A table of band gap and effective hole mass for crystals that contain oxygen

The table lists the band gap and effective hole mass of 9 crystals that contain oxygen. All values were calculated with r2SCAN+rVV10 in the unnamed code.

```
crystal	structure	band gap (eV)	hole mass (mₑ)
WMoO4	P-6m2	0.51	0.502
MgGe5O6	Pmm2	0.78	0.914
Pb2SO	Pmc2_1	1.23	0.667
H3C4S2NO	P-1	1.25	0.764
SrCu4PbO4	I-4m2	1.60	0.846
MgPbO2	P4mm	2.18	1.225
AlIn3O6	R3	2.45	2.676
SnSiO4	Immm	3.13	1.456
Sr2ZrGeO6	Amm2	3.18	1.480
```

In most cases, a larger effective hole mass goes with a larger band gap. Compare MgGe5O6 with H3C4S2NO. The effective hole mass of MgGe5O6 is larger, at 0.914 mₑ against 0.764 mₑ. But its band gap is smaller, at 0.78 eV against 1.25 eV. Sr2ZrGeO6 has the largest band gap, 3.18 eV. WMoO4 has the smallest band gap, 0.51 eV.